Minimum direct gap and effective electron mass across crystals that contain strontium, as calculated

Using LDA+U as implemented in SIESTA, we computed the minimum direct gap and effective electron mass of 8 crystals that contain strontium, and the table shows them side by side. The structures themselves come from an earlier relaxation with PBE. Unlike the other columns, the mean atomic mass comes straight from the formula rather than from the calculations.

| crystal | minimum direct gap (eV) | electron mass (mₑ) | mean atomic mass (u) |
|---|---|---|---|
| SrCaHf2O6 (P4/mmm) | 3.85 | 0.47 | 58 |
| Sr2ZrHfO6 (I4/m) | 3.72 | 0.64 | 54 |
| Sr2HfSnO6 (I4/m) | 3.69 | 0.37 | 57 |
| SrCaZr2O6 (P4/mmm) | 3.48 | 0.49 | 41 |
| Sr2ZrTiO6 (Amm2) | 3.28 | 0.73 | 41 |
| Sr2HfTiO6 (I4/m) | 2.82 | 0.75 | 50 |
| SrCaTi2O6 (P4/mmm) | 2.48 | 0.61 | 32 |
| SrCaSn2O6 (P4/mmm) | 1.60 | 0.16 | 46 |

Crystals with a higher mean atomic mass tend to have a larger minimum direct gap as well. One pair that goes against it is Sr2HfTiO6 and SrCaZr2O6. Although Sr2HfTiO6 has the higher mean atomic mass, 50 u compared with 41 u, its minimum direct gap of 2.82 eV is smaller than the 3.48 eV of SrCaZr2O6. The largest minimum direct gap in the table belongs to SrCaHf2O6, at 3.85 eV, and the smallest minimum direct gap to SrCaSn2O6, at 1.60 eV.